# Fluorine-doped crystals that contain oxygen, calculated substitution energy, change in volume per atom and distance to the site's neighbours

For 8 fluorine-doped crystals that contain oxygen, the substitution energy, change in volume per atom and distance to the site's neighbours given below were calculated with SevenNet-0, using SevenNet.

```json
[
  {"crystal": "MgZn5O6", "crystal structure": "P3m1", "defect": "F-doped, cell of 36 atoms", "substitution energy (eV)": 0.2, "change in volume (%)": 1.764, "mean distance to neighbours (Å)": 2.2253},
  {"crystal": "RhO2", "crystal structure": "P4_2/mnm", "defect": "F-doped, cell of 24 atoms", "substitution energy (eV)": -1.0, "change in volume (%)": 0.989, "mean distance to neighbours (Å)": 2.1236},
  {"crystal": "LiAlO2", "crystal structure": "R-3m", "defect": "F-doped, −0.75% biaxial strain in the (0001) plane, cell of 28 atoms", "substitution energy (eV)": 2.7, "change in volume (%)": 3.918, "mean distance to neighbours (Å)": 2.1538},
  {"crystal": "YScSiO5", "crystal structure": "C2", "defect": "F-doped, cell of 32 atoms", "substitution energy (eV)": 1.1, "change in volume (%)": 1.434, "mean distance to neighbours (Å)": 1.7129},
  {"crystal": "La2O3", "crystal structure": "P-3m1", "defect": "F-doped, +1.5% biaxial strain in the (0001) plane, cell of 30 atoms", "substitution energy (eV)": -0.5, "change in volume (%)": 0.411, "mean distance to neighbours (Å)": 2.8436},
  {"crystal": "LiNbO3", "crystal structure": "R-3", "defect": "F-doped, cell of 40 atoms", "substitution energy (eV)": -1.0, "change in volume (%)": -0.586, "mean distance to neighbours (Å)": 2.2452},
  {"crystal": "SiPbO3", "crystal structure": "cubic perovskite", "defect": "F-doped, cell of 40 atoms", "substitution energy (eV)": -0.5, "change in volume (%)": 1.558, "mean distance to neighbours (Å)": 2.1408},
  {"crystal": "Hf3Ti3N4O6", "crystal structure": "Amm2", "defect": "F-doped, cell of 48 atoms", "substitution energy (eV)": -0.2, "change in volume (%)": 0.590, "mean distance to neighbours (Å)": 2.2082}
]
```

Crystals with a higher substitution energy generally have a larger change in volume per atom as well. Contrary to this tendency, the change in volume per atom of F-doped La2O3 (0.411 %) is smaller than that of F-doped RhO2 (0.989 %), even though the substitution energy of F-doped La2O3 (-0.5 eV) is higher than that of F-doped RhO2 (-1.0 eV).

The defects considered are neutral. Their energies are given with respect to exchange of atoms with the pure elements.